Listed here are 7 films that contain carbon together with their ionisation energy and minimum direct gap. The calculations used PBEsol as implemented in SIESTA 5.4.2. The calculations start from structures already relaxed with r2SCAN.

| crystal | crystal structure | film | ionisation energy (eV) | minimum direct gap (eV) |
|---|---|---|---|---|
| Si3C(11-20) | P3m1 | 6.7 Å | 4.602 | 0.54 |
| LaBC(100) | I4mm | 8.0 Å | 1.799 | 0.65 |
| SiC(110) | zinc blende | 9.2 Å, H-capped | 5.081 | 1.93 |
| Al2CO(11-20) | P-6m2 | 5.2 Å | 4.821 | 2.50 |
| SnC(110) | zinc blende | 5.3 Å, H-capped | 4.664 | 2.60 |
| BaMgC2O6(11-20) | R-3m | 5.0 Å | 6.102 | 4.14 |
| CO2(100) | P4_12_12 | 4.0 Å | 8.036 | 4.72 |

On the whole, ionisation energy follows minimum direct gap: where the minimum direct gap is larger, the ionisation energy tends to be higher. SnC(110) and SiC(110) go against this: SnC(110) has the larger minimum direct gap of the two (2.60 eV against 1.93 eV), yet its ionisation energy is lower, 4.664 eV against 5.081 eV. At the top of the range in ionisation energy stands CO2(100) with 8.036 eV. At the bottom stands LaBC(100) with 1.799 eV. For the 3 entries that contain oxygen, the mean ionisation energy comes to 6.320 eV, while the rest come to 4.037 eV.